## Crystals that contain yttrium compared by maximum atomic spin moment, degree of spin polarisation near the Fermi level and formation energy

Each of the 7 crystals that contain yttrium in the table has its maximum atomic spin moment, degree of spin polarisation near the Fermi level and formation energy listed, as calculated with PBEsol in the unnamed plane-wave code.

```
crystal           max. spin moment of an atom (μB)  degree of spin polarisation (%)  formation energy (eV/atom)
TbYZn4 (P6/mmm)                               5.95                            55.58                       -0.38
ErYCu2 (Heusler)                              2.54                            61.83                       -0.24
Y2CoNiO6 (P-6m2)                              1.58                            69.35                       -2.20
TbYGa4 (P6/mmm)                               5.92                            70.80                       -0.69
Y2AlCoO6 (P-6m2)                              1.47                            84.56                       -2.76
KYCoO3 (Imm2)                                 0.84                            96.69                       -1.98
LaY2TiO6 (P3m1)                               0.65                            99.47                       -3.25
```

- Crystals with a higher formation energy mostly have a larger maximum atomic spin moment as well.
- Compare ErYCu2 with TbYZn4. With -0.24 eV/atom, ErYCu2 has a higher formation energy than TbYZn4 (-0.38 eV/atom), and still its maximum atomic spin moment of 2.54 μB is smaller than that of TbYZn4, which is 5.95 μB.
- Of the crystals in the table, 4 contain oxygen. Their mean formation energy is -2.55 eV/atom, and that of the others is -0.44 eV/atom.
- The highest formation energy in the table belongs to ErYCu2, at -0.24 eV/atom. At the other end is LaY2TiO6, with -3.25 eV/atom.